The following table gives the mean nearest-neighbour distance and density of 12 crystals of space group P3m1, as calculated in VASP 6.6.1 with AM05. The mean atomic mass in the table is not a result of the calculations. It follows directly from the formula.

```
crystal      mean atomic mass (u)  mean nearest-neighbour distance (Å)  density (g/cm³)
Pb3TeSeS                   143.37                                3.047              8.1
Sn3TeSeS                    99.13                                2.952              6.1
InAuTe2                    141.75                                2.754              7.1
CdHgSbCl                   117.55                                2.705              5.7
Hg3Se2S                    131.96                                2.612              7.8
Al2GaSb2As                  73.69                                2.561              4.5
La3YO6                      60.16                                2.359              6.5
ZrSi2Ge2C                   50.78                                2.215              5.2
Ti3Ta2Nb3C4                 69.36                                2.147              8.6
TaSiC2                      58.26                                1.961              8.0
HfSiC2                      57.65                                1.943              7.4
AlWN2                       59.71                                1.893              9.0
```

- The mean nearest-neighbour distance and the mean atomic mass mostly move in the same direction. A crystal with a larger mean nearest-neighbour distance usually also has a higher mean atomic mass.
- Comparing ZrSi2Ge2C with AlWN2 shows an exception. The mean nearest-neighbour distance of ZrSi2Ge2C is larger (2.215 Å against 1.893 Å), while its mean atomic mass is lower (50.78 u against 59.71 u).
- Of the crystals in the table, Pb3TeSeS has the largest mean nearest-neighbour distance, at 3.047 Å, and AlWN2 has the smallest, at 1.893 Å.